Minimum direct gaps for crystals of three elements

Here are minimum direct gaps for 10 crystals of three elements. The calculations used PBEsol+D3(BJ) and were carried out in VASP 6.6.1. Before these calculations, all structures had been relaxed with r2SCAN. The column of mean atomic mass comes from the chemical formula alone.

| crystal | minimum direct gap (eV) | mean atomic mass (u) |
|---|---|---|
| AlBN2 (R3m) | 3.9 | 16.5 |
| CaSb2O6 (P-31m) | 3.3 | 42.2 |
| SiCN2 (Pmn2_1) | 2.3 | 17.0 |
| SrBi2O6 (P-31m) | 1.6 | 66.8 |
| MgCdO2 (Pmmn) | 1.6 | 42.2 |
| Ga2TeSe2 (P1) | 1.1 | 85.0 |
| AgAuF4 (I4/mcm) | 0.9 | 63.5 |
| CaCd2P2 (P-3m1) | 0.8 | 65.4 |
| NaBiTe2 (I4_1/amd) | 0.4 | 121.8 |
| AlGaSe3 (C2/m) | 0.2 | 66.7 |

Where the minimum direct gap is larger, the mean atomic mass is usually lower. SrBi2O6 and AgAuF4 run against this tendency. The minimum direct gap of SrBi2O6 is larger, at 1.6 eV against 0.9 eV. Yet its mean atomic mass is higher, at 66.8 u against 63.5 u. The tendency also fails for Ga2TeSe2 and CaCd2P2. Ga2TeSe2 has the larger minimum direct gap of the two, with 1.1 eV compared to 0.8 eV. Its mean atomic mass of 85.0 u is nevertheless higher than the 65.4 u of CaCd2P2. The minimum direct gap ranges from 0.2 eV for AlGaSe3 to 3.9 eV for AlBN2.